The table lists band gap, electron affinity and ionisation energy for 6 films with (11-20) faces, calculated with PBE in CP2K.

```
crystal,crystal structure,film,band gap (eV),electron affinity (eV),ionisation energy (eV)
MgZnO2(11-20),P3m1,9.9 Å,2.06,3.7,5.76
Al2InN3(11-20),–,"10 Å, In at the surface",1.12,4.1,5.24
Mg2PCl(11-20),P3m1,5.9 Å,1.04,4.2,5.21
Ga5As4P(11-20),R3m,4.0 Å,1.63,3.5,5.18
SiGe2Pb(11-20),P3m1,8.3 Å,0.30,4.2,4.50
LaCuO2(11-20),R-3m,5.8 Å,1.81,1.6,3.36
```

The band gap of MgZnO2(11-20), 2.06 eV, is the largest in the table. That of SiGe2Pb(11-20), 0.30 eV, is the smallest. Crystals with a larger band gap mostly have a smaller electron affinity. MgZnO2(11-20) and Ga5As4P(11-20) depart from this. The band gap of MgZnO2(11-20) is larger (2.06 eV against 1.63 eV), but its electron affinity is larger (3.7 eV against 3.5 eV).